For 10 point defects in crystals that contain silicon, the maximum shift of a host atom, outward shift of the neighbours and defect formation energy were calculated with MACE-MPA-0, using MACE, and are collected in the table below.

| crystal | crystal structure | defect | max. shift of a host atom (Å) | mean outward shift of neighbours (Å) | defect formation energy (eV) |
|---|---|---|---|---|---|
| HfSi3O8 | C2 | O vacancy (site 2 of 4), cell of 23 atoms | 0.69 | -0.36 | 5.77 |
| WSiC2 | P3m1 | C-on-W antisite (site 2 of 2), −0.5% biaxial strain in the (0001) plane, cell of 32 atoms | 0.76 | -0.45 | 3.33 |
| Si5GeN8 | I-4 | N vacancy (next to 1 Ge and 2 Si), cell of 27 atoms | 0.28 | -0.08 | 3.29 |
| Co3RuSi4 | R3 | Ru vacancy, cell of 31 atoms | 0.19 | -0.08 | 1.71 |
| SiP | – | P vacancy (site 1 of 3), sheet, cell of 35 atoms | 0.40 | -0.29 | 1.59 |
| SiGeSn2C4 | P-4m2 | Ge-on-Si antisite, cell of 32 atoms | 0.08 | 0.07 | 1.18 |
| NiSi2 | fluorite | Si vacancy, cell of 23 atoms | 0.06 | 0.05 | 0.70 |
| ZrTiSi4 | Amm2 | Ti-on-Zr antisite, cell of 30 atoms | 0.08 | -0.05 | 0.39 |
| SiGe4SnPb2 | Amm2 | Sn-on-Pb antisite, cell of 32 atoms | 0.06 | -0.05 | -0.47 |
| SnSiO4 | Cmmm | Si-on-Sn antisite, cell of 24 atoms | 0.25 | -0.17 | -2.43 |

Averaged over the 3 crystals that contain tin, the maximum shift of a host atom comes to 0.13 Å, compared with 0.35 Å for the rest. Crystals with a larger maximum shift of a host atom tend to have a smaller outward shift of the neighbours, though not without exception. An exception can be seen in the Ge-on-Si antisite in SiGeSn2C4 and the Sn-on-Pb antisite in SiGe4SnPb2. With a maximum shift of a host atom of 0.08 Å against 0.06 Å, the Ge-on-Si antisite in SiGeSn2C4 has the larger maximum shift of a host atom, and still its outward shift of the neighbours is larger: 0.07 Å against -0.05 Å for the Sn-on-Pb antisite in SiGe4SnPb2.

The energies are for neutral defects, where atoms are exchanged with the pure elements.